The following 10 crystals of two elements were calculated with SCAN+rVV10 in VASP 6.6.1, and the table reports their volume per atom and minimum direct gap. The mean atomic mass requires no calculation beyond the chemical formula of each crystal.

| crystal | structure | mean atomic mass (u) | volume per atom (Å³) | minimum direct gap (eV) |
|---|---|---|---|---|
| ZnS | zinc blende | 48.72 | 19.2 | 2.7 |
| Ta2O5 | Cmmm | 63.13 | 13.7 | 3.3 |
| MgO | CsCl type | 20.15 | 8.9 | 4.6 |
| Al2S3 | I4_1md | 30.03 | 23.4 | 3.6 |
| V2O5 | P2_1/m | 25.98 | 11.0 | 2.0 |
| Te2C | Pbcn | 89.07 | 33.9 | 0.9 |
| SnS | Cmcm | 75.38 | 23.8 | 0.9 |
| ZrO2 | P4_2/nmc | 41.07 | 11.2 | 4.7 |
| GeSe | P3m1 | 75.80 | 26.4 | 1.1 |
| GeSe2 | I-42d | 76.86 | 26.8 | 2.0 |

Splitting the table by whether the crystals contain oxygen gives mean minimum direct gaps of 3.6 eV for those 4 and 1.9 eV for the rest. A higher mean atomic mass usually goes with a smaller minimum direct gap in this table. The trend does not hold for Ta2O5 and V2O5. Although the mean atomic mass of Ta2O5 is higher (63.13 u compared with 25.98 u), its minimum direct gap of 3.3 eV is larger than the 2.0 eV of V2O5.